Listed below are the transverse speed of sound, volume per atom, bulk modulus and longitudinal speed of sound of 13 crystals of space group Cm, as calculated with PET-OMat-S in UPET 0.3.1. Keep in mind that calculations like these don't show whether all of these crystals can actually be made. Some of them exist only on paper.

| crystal | transverse speed of sound (km/s) | volume per atom (Å³) | bulk modulus (GPa) | longitudinal speed of sound (km/s) |
|---|---|---|---|---|
| Ta2W4CN5 | 3.5 | 10.6 | 356.65 | 6.3 |
| Ta2NbWMo2C3N3 | 3.7 | 10.6 | 324.03 | 6.7 |
| Ni3RhRu | 3.1 | 12.0 | 224.04 | 5.9 |
| Ta3NbN4O4 | 3.0 | 13.8 | 220.60 | 6.4 |
| TaNbP2 | 3.6 | 16.1 | 195.24 | 6.3 |
| Co2Ni | 3.3 | 10.8 | 174.09 | 5.8 |
| ZrHfSi3Ge | 3.3 | 17.0 | 116.86 | 5.6 |
| Mn2ZnCd3O6 | 2.1 | 15.2 | 99.51 | 4.9 |
| Al6AsP5 | 4.2 | 21.3 | 80.10 | 7.4 |
| Al4AsP3 | 4.1 | 21.5 | 77.88 | 7.2 |
| Zn3Ga3SbAs2S3 | 2.7 | 23.2 | 57.49 | 4.7 |
| Zn2CdTe3 | 1.8 | 31.7 | 39.13 | 3.4 |
| Mg3Be2CdTe6 | 1.9 | 30.5 | 38.99 | 3.7 |

The transverse speed of sound is highest for Al6AsP5 (4.2 km/s) and lowest for Zn2CdTe3 (1.8 km/s). On the whole, a higher longitudinal speed of sound tends to come with a higher transverse speed of sound. An exception: Ta3NbN4O4 has a longitudinal speed of sound of 6.4 km/s and Co2Ni one of 5.8 km/s, so the longitudinal speed of sound of Ta3NbN4O4 is higher. Even so, the transverse speed of sound of Ta3NbN4O4 (3.0 km/s) is lower than that of Co2Ni (3.3 km/s). The 3 crystals that contain cadmium have a mean transverse speed of sound of 1.9 km/s, while the others average 3.5 km/s.